The longitudinal speed of sound, bulk modulus and formation energy of 17 crystals of space group Cm that contain lead appear in the table that follows. They come from calculations with PET-OMAD-S, carried out in UPET.

| crystal | longitudinal speed of sound (km/s) | bulk modulus (GPa) | formation energy (eV/atom) |
|---|---|---|---|
| Pb4IBr7 | 2.1 | 16.4 | -0.9665 |
| Ge2Pb2C | 2.3 | 31.3 | 0.5937 |
| Mg2ZnPbTe4 | 2.6 | 24.6 | -0.5127 |
| Ge7Pb3C2 | 2.9 | 49.2 | 0.5481 |
| Sn5Pb5Te4S6 | 3.0 | 37.6 | -0.4092 |
| Cd3Pb9Te6SeS5 | 3.1 | 48.8 | -0.4243 |
| CdPb4Te2Se3 | 3.1 | 48.7 | -0.4405 |
| CdPbSe2 | 3.3 | 56.9 | -0.4960 |
| Si3GeSnPb3 | 3.4 | 46.5 | 0.3156 |
| Ge7Sn3Pb2 | 3.5 | 46.7 | 0.1434 |
| Pd8Ge4SnPb3 | 3.8 | 111.9 | -0.4263 |
| SiGe2Pb | 3.8 | 54.2 | 0.2015 |
| Pd8Ge4Sn3Pb | 4.1 | 120.7 | -0.5034 |
| Si2Ge4SnPb | 4.1 | 56.6 | 0.1199 |
| Si4GeSn2PbC4 | 4.2 | 56.9 | 0.4075 |
| Si3Ge5SnPb | 4.4 | 60.1 | 0.1052 |
| Si5GeSnPb | 4.8 | 65.1 | 0.1939 |

- The highest formation energy in the table belongs to Ge2Pb2C, at 0.5937 eV/atom, and the lowest to Pb4IBr7, at -0.9665 eV/atom.
- No clear tendency links the formation energies to the longitudinal speeds of sound of these crystals.
- Splitting the table, the mean formation energy is 0.5164 eV/atom for the 3 crystals that contain carbon and -0.2214 eV/atom for the remaining ones.